Computed band gaps of selected crystals of space group P2

Calculations with LDA in FLEUR MaX-R8.1 provide the band gaps of the 10 crystals of space group P2 compiled below. The crystal structures had been relaxed beforehand with PBEsol. The mean atomic mass is not a result of the calculations but follows directly from the chemical formula.

```json
[
  {"crystal": "ZrHfTi2O8", "band gap (eV)": 2.714, "mean atomic mass (u)": 41},
  {"crystal": "SiGeSnPbO8", "band gap (eV)": 0.917, "mean atomic mass (u)": 46},
  {"crystal": "HfSiGePbO8", "band gap (eV)": 1.529, "mean atomic mass (u)": 51},
  {"crystal": "InCuW2O8", "band gap (eV)": 0.636, "mean atomic mass (u)": 56},
  {"crystal": "LuScTa2O8", "band gap (eV)": 4.030, "mean atomic mass (u)": 59},
  {"crystal": "InAgW2O8", "band gap (eV)": 1.281, "mean atomic mass (u)": 60},
  {"crystal": "WMoSi4", "band gap (eV)": 0.000, "mean atomic mass (u)": 65},
  {"crystal": "Ti4TaSiGe6", "band gap (eV)": 0.000, "mean atomic mass (u)": 70},
  {"crystal": "AuPdSn6Bi2", "band gap (eV)": 0.000, "mean atomic mass (u)": 143},
  {"crystal": "AgAuSn6Bi2", "band gap (eV)": 0.000, "mean atomic mass (u)": 144}
]
```

With almost equal mean atomic mass, 59 u for LuScTa2O8 and 60 u for InAgW2O8, the two crystals still differ markedly in band gap, at 4.030 eV and 1.281 eV. For the majority of entries, a higher mean atomic mass is accompanied by a smaller band gap. Comparing LuScTa2O8 with SiGeSnPbO8 gives a counterexample. The mean atomic mass of LuScTa2O8 (59 u) exceeds that of SiGeSnPbO8 (46 u), while the band gap of LuScTa2O8 (4.030 eV) is larger than that of SiGeSnPbO8 (0.917 eV). A similar departure occurs for InAgW2O8 and InCuW2O8. Although InAgW2O8 has the higher mean atomic mass (60 u, compared with 56 u for InCuW2O8), the band gap of InAgW2O8 is larger, at 1.281 eV against 0.636 eV. The mean band gap is 1.851 eV among the 6 crystals that contain oxygen and 0.000 eV among the remainder. Band gaps calculated with LDA are usually smaller than measured ones.